### Point defects in crystals that contain sulfur: calculated distance to the site's neighbours and change in volume per atom

The values of distance to the site's neighbours and change in volume per atom below were calculated, not measured. They cover 10 point defects in crystals that contain sulfur and were obtained with PBE+D3(BJ) in the unnamed plane-wave code.

| crystal | crystal structure | defect | mean distance to neighbours (Å) | change in volume (%) |
|---|---|---|---|---|
| WMoSe3S | Cm | Sb-doped, cell of 24 atoms | 2.73 | 1.2 |
| Mo3TeSeS4 | Cm | I-doped, cell of 45 atoms | 2.70 | 2.2 |
| MoSeS | P6_3mc | Bi-doped, cell of 24 atoms | 2.70 | 4.9 |
| Al8Se5S3 | P3m1 | Sn-doped, cell of 48 atoms | 2.65 | -0.1 |
| Pt3Se4S2 | P3m1 | 3.57% Br | 2.61 | 0.5 |
| WSeS | P-6m2 | Br-doped, cell of 48 atoms | 2.60 | -0.4 |
| Nb2WMoS8 | Pmm2 | Se-doped, cell of 24 atoms | 2.56 | 0.9 |
| Mo4Se5S3 | Cm | Ta-doped, cell of 24 atoms | 2.53 | 0.4 |
| NbMoS4 | Cm | 16.7% Ta | 2.44 | 0.2 |
| WMoS2O2 | P-6m2 | F-doped, cell of 24 atoms | 2.23 | -2.5 |

The change in volume per atom ranges from -2.5 % for F-doped WMoS2O2 to 4.9 % for Bi-doped MoSeS. Where the distance to the site's neighbours is larger, the change in volume per atom is usually larger too. Sn-doped Al8Se5S3 and Se-doped Nb2WMoS8 go against the tendency. The distance to the site's neighbours is larger for Sn-doped Al8Se5S3, at 2.65 Å against 2.56 Å. Its change in volume per atom is still smaller, at -0.1 % against 0.9 %. Br-doped WSeS likewise runs against the tendency when compared with Ta-doped Mo4Se5S3. The distance to the site's neighbours of Br-doped WSeS is 2.60 Å, which is larger than the 2.53 Å of Ta-doped Mo4Se5S3. Its change in volume per atom, however, is -0.4 % and thus smaller than 0.4 %.